**Substitution energy and distance to the site's neighbours across silicon-doped crystals that contain tellurium**

I ran rVV10 calculations in the unnamed code for 6 silicon-doped crystals that contain tellurium, and the table collects the resulting substitution energy and distance to the site's neighbours.

```
crystal      crystal structure                      defect  substitution energy (eV)  mean distance to neighbours (Å)
GeSb4Te7                 P-3m1  Si-doped, cell of 48 atoms                     0.813                            3.060
BiSb5Te6Se3                 Cm  Si-doped, cell of 30 atoms                     1.020                            2.962
As2Te3                    R-3m  Si-doped, cell of 35 atoms                     0.465                            2.907
Sb4Te3Se3                 C2/m  Si-doped, cell of 30 atoms                     0.811                            2.938
Bi2Te3                    R-3m  Si-doped, cell of 35 atoms                     2.664                            3.084
GeBi2Te4                  R-3m  Si-doped, cell of 28 atoms                     1.180                            3.081
```

The largest distance to the site's neighbours in the table belongs to Si-doped Bi2Te3 (3.084 Å), and the smallest to Si-doped As2Te3 (2.907 Å). The distance to the site's neighbours and the substitution energy broadly move together here. A larger distance to the site's neighbours usually means a higher substitution energy, though not in every case. The trend does not hold everywhere. Si-doped GeSb4Te7 has a larger distance to the site's neighbours than Si-doped BiSb5Te6Se3 (3.060 Å vs. 2.962 Å), and still its substitution energy (0.813 eV) is lower than that of Si-doped BiSb5Te6Se3 (1.020 eV). Averaged over the 3 entries that contain bismuth, the distance to the site's neighbours is 3.042 Å, compared with 2.968 Å for the remaining ones.

The defects are neutral, and their energies are for atoms exchanged with the pure elements.